## The minimum direct gaps of crystals of space group C2/m

For 8 crystals of space group C2/m, the minimum direct gaps were calculated with PBE+D3(BJ), using Quantum ESPRESSO. The table collects the results. All calculations start from structures that had been relaxed with PBE. Unlike the other columns, the mean atomic mass comes from the chemical formula, not from the calculations.

| crystal | minimum direct gap (eV) | mean atomic mass (u) |
|---|---|---|
| Lu2Si2O7 | 4.90 | 47 |
| Mg3Zn2O5 | 2.74 | 28 |
| Ga2O3 | 2.03 | 37 |
| Bi4PClO4 | 0.48 | 97 |
| Bi4PBrO4 | 0.45 | 101 |
| NaAg4I5 | 1.33 | 109 |
| Bi4PIO4 | 0.47 | 106 |
| Na2CO3 | 3.91 | 18 |

Lu2Si2O7 has the largest minimum direct gap in the table, 4.90 eV, and Bi4PBrO4 has the smallest, at 0.45 eV. There is a tendency for the mean atomic mass to be lower in crystals whose minimum direct gap is larger. The tendency does not hold for Lu2Si2O7 and Mg3Zn2O5. The minimum direct gap of Lu2Si2O7 is larger (4.90 eV against 2.74 eV), but its mean atomic mass is higher (47 u against 28 u). Averaged over the 3 crystals that contain phosphorus, the minimum direct gap is 0.47 eV. For the remaining crystals it is 2.98 eV. Along Bi4PClO4 0.48 eV, Bi4PBrO4 0.45 eV, Bi4PIO4 0.47 eV, where a single element moves down its group, the minimum direct gap follows no monotonic course.